Listed below are 12 crystals of space group R-3m with their elastic constant C33, longitudinal speed of sound and volume per atom, each worked out in LAMMPS with MEAM.

| crystal | C33 (GPa) | longitudinal speed of sound (km/s) | volume per atom (Å³) |
|---|---|---|---|
| Cu3Pt2 | 236 | 4.3 | 13.4 |
| FePd | 203 | 4.9 | 13.7 |
| NiCu4 | 272 | 5.1 | 11.6 |
| MnCo3 | 359 | 5.4 | 11.2 |
| Fe4Ni | 283 | 5.5 | 11.7 |
| CoCu | 287 | 5.7 | 11.6 |
| Fe2CoNi2 | 314 | 5.8 | 11.3 |
| CrCo3 | 276 | 5.9 | 11.2 |
| Mn2Fe3Co3 | 391 | 5.9 | 11.7 |
| MgAl | 89 | 6.2 | 19.9 |
| Li | 31 | 6.2 | 21.3 |
| AlNi | 218 | 6.3 | 12.8 |

A larger volume per atom mostly goes with a lower elastic constant C33 in this table, although the trend is not strict. Not all crystals follow this pattern. The volume per atom is larger for Mn2Fe3Co3 (11.7 Å³) than for CrCo3 (11.2 Å³), whereas the elastic constant C33 of Mn2Fe3Co3 (391 GPa) is higher than that of CrCo3 (276 GPa). Of all the crystals in the table, Mn2Fe3Co3 has the highest elastic constant C33 at 391 GPa, while Li has the lowest elastic constant C33 at 31 GPa. If we split the table, the 5 crystals that contain cobalt come to a mean elastic constant C33 of 325 GPa, against 190 GPa for all others.